Calculated values: formation energy and density of states near the Fermi level of crystals of three elements

The following 11 crystals of three elements are shown with formation energy and density of states near the Fermi level. The calculations used PBEsol and were run in Quantum ESPRESSO. The mean atomic mass is fixed by the formula. It is not an output of the calculations.

```
crystal   structure  mean atomic mass (u)  formation energy (eV/atom)  DOS within 0.2 eV of the Fermi level (states/eV per atom)
AlInO2         R-3m                    43                      −2.042                                                      0.111
GeSn4C         P3m1                    93                       0.526                                                      0.264
Zr3MoN4       P-6m2                    53                      −1.471                                                      0.547
Mn3SnN        Pm-3m                    60                      −0.285                                                      0.845
Ta2Si3Ge       Amm2                    86                      −0.434                                                      0.278
LiTiS2        P-3m1                    30                      −1.532                                                      0.487
ZnBeHg2        P2_1                   119                       0.215                                                      0.276
V3WAs4        P-3m1                    80                      −0.367                                                      0.533
In2TeS         R-3m                    97                      −0.345                                                      0.478
TaNbN            Cm                    96                      −1.092                                                      0.365
HfTi2N3       P-3m1                    53                      −1.932                                                      0.345
```

The formation energy ranges from −2.042 eV/atom for AlInO2 to 0.526 eV/atom for GeSn4C. A higher formation energy goes with a higher mean atomic mass in most cases here. This does not hold for Mn3SnN and TaNbN. Mn3SnN has the higher formation energy of the two, −0.285 eV/atom against −1.092 eV/atom. Its mean atomic mass of 60 u is lower than the 96 u of TaNbN.